Here we collect calculated distance to the site's neighbours, substitution energy and change in volume per atom for 11 platinum-doped crystals. The calculations used HSE06 and were run in the unnamed plane-wave code.

\begin{tabular}{lrrrrr}
\hline
crystal & crystal structure & defect & mean distance to neighbours (Å) & substitution energy (eV) & change in volume (\%) \\
\hline
SiO2 & P4\_12\_12 & Pt-doped, cell of 24 atoms & 1.894 & 10.2 & 1.532 \\
ZnS & wurtzite & Pt-doped, cell of 36 atoms & 2.396 & 3.1 & 0.229 \\
Pd2Si & P-62m & Pt-doped, cell of 27 atoms & 2.413 & -0.1 & 0.211 \\
TiCo2 & cubic Laves & Pt-doped, cell of 24 atoms & 2.443 & -1.4 & 2.791 \\
AlRu & CsCl type & Pt-doped, cell of 32 atoms & 2.587 & 1.9 & 0.765 \\
Ta2Si & I4/mcm & Pt-doped, cell of 24 atoms & 2.643 & 0.3 & 1.406 \\
Ga5Ni & I4/mcm & Pt-doped, cell of 24 atoms & 2.652 & -1.1 & 2.127 \\
Ni2Ge & P6\_3/mmc & Pt-doped, cell of 36 atoms & 2.655 & -0.2 & 1.393 \\
TaPd3 & I4/mmm & Pt-doped, cell of 36 atoms & 2.777 & -0.5 & 0.082 \\
AlPd & P2\_13 & Pt-doped, cell of 32 atoms & 2.786 & -0.4 & 0.003 \\
Ti & hcp & Pt-doped, cell of 36 atoms & 2.879 & -1.6 & -0.717 \\
\hline
\end{tabular}

Crystals with a higher substitution energy mostly have a smaller distance to the site's neighbours, though this is a tendency and not a strict rule. Pt-doped Ni2Ge and Pt-doped TiCo2 go against this trend. Pt-doped Ni2Ge has the higher substitution energy of the two (-0.2 eV against -1.4 eV), yet its distance to the site's neighbours (2.655 Å) is larger than that of Pt-doped TiCo2 (2.443 Å). The defect energies given here are for neutral defects, with atoms exchanged with the pure elements.